For 11 oxygen vacancies in crystals that contain oxygen, the maximum shift of a host atom, defect formation energy, gap between filled and empty levels and outward shift of the neighbours were calculated with r2SCAN, using the unnamed plane-wave code, and are given in the following table.

```
crystal    crystal structure                                               defect  max. shift of a host atom (Å)  defect formation energy (eV)  gap between filled and empty levels (eV)  mean outward shift of neighbours (Å)
ScAlO3                   R3c                          O vacancy, cell of 69 atoms                          0.051                          7.07                                     2.217                                 -0.01
Zr2HfTiO8               C222  O vacancy (next to 1 Ti and 2 Zr), cell of 35 atoms                          0.101                          6.21                                     0.742                                 -0.02
Si3GeO8                 P2/m            O vacancy (site 2 of 4), cell of 47 atoms                          0.193                          4.74                                     3.782                                 -0.03
Al2O3                    R3m            O vacancy (site 1 of 3), cell of 34 atoms                          0.120                          6.18                                     3.941                                 -0.12
Sc2AsPO8               I-4m2            O vacancy (next to 1 P), cell of 47 atoms                          0.143                          5.02                                     3.358                                 -0.14
MgZn7O8                 Amm2            O vacancy (site 1 of 5), cell of 31 atoms                          0.213                          4.13                                     2.128                                 -0.20
Lu2Si2O7            P4_12_12            O vacancy (site 2 of 4), cell of 43 atoms                          0.224                          6.56                                     3.380                                 -0.21
HfSiO4              I4_1/amd                          O vacancy, cell of 35 atoms                          0.222                          6.19                                     3.474                                 -0.21
CaGa4O7                 C2/c            O vacancy (site 3 of 4), cell of 23 atoms                          0.287                          4.56                                     3.094                                 -0.22
CdO                 P4_2/mnm                          O vacancy, cell of 31 atoms                          0.245                          2.66                                     1.255                                 -0.22
SiO2                      C2            O vacancy (site 2 of 8), cell of 23 atoms                          0.353                          6.02                                     5.816                                 -0.23
```

The outward shift of the neighbours and the maximum shift of a host atom tend to move in opposite directions across the table. The tendency does not hold for the O vacancy in Si3GeO8 and the O vacancy in Al2O3. With an outward shift of the neighbours of -0.03 Å, the O vacancy in Si3GeO8 exceeds the O vacancy in Al2O3 (-0.12 Å), but the maximum shift of a host atom of the O vacancy in Si3GeO8, 0.193 Å, is larger than that of the O vacancy in Al2O3, 0.120 Å. The 4 crystals that contain silicon have a mean maximum shift of a host atom of 0.248 Å. For the remaining crystals the mean is 0.166 Å. The maximum shift of a host atom ranges from 0.051 Å for the O vacancy in ScAlO3 to 0.353 Å for the O vacancy in SiO2.